Crystals that contain selenium: minimum direct gaps

Calculations with HSE12 in VASP were performed for 6 crystals that contain selenium, and the resulting minimum direct gaps are collected in the table below. Prior to these calculations, all structures were relaxed with HSE06+D3. The mean atomic mass is determined by the formula alone and does not come from the calculations.

| crystal | structure | minimum direct gap (eV) | mean atomic mass (u) |
|---|---|---|---|
| Se2C | P4_2/mnm | 3.529 | 57 |
| HfSe2 | R-3m | 2.493 | 112 |
| MoSe2 | R3m | 2.190 | 85 |
| Bi4Sb2Se3 | P-3m1 | 0.995 | 146 |
| Bi4As2Se3 | P-3m1 | 0.884 | 136 |
| Bi4P2Se3 | P-3m1 | 0.853 | 126 |

The minimum direct gap ranges from 0.853 eV for Bi4P2Se3 to 3.529 eV for Se2C. For most entries, a larger minimum direct gap is accompanied by a lower mean atomic mass. This does not hold for Bi4Sb2Se3 and Bi4P2Se3. The minimum direct gap of Bi4Sb2Se3 is larger (0.995 eV against 0.853 eV), but its mean atomic mass is higher (146 u against 126 u). A mean minimum direct gap of 0.911 eV is found for the 3 crystals that contain bismuth, compared with 2.737 eV for the rest. Along Bi4P2Se3 0.853 eV, Bi4As2Se3 0.884 eV, Bi4Sb2Se3 0.995 eV, where only one element moves down its group, each step is accompanied by a rise in the minimum direct gap.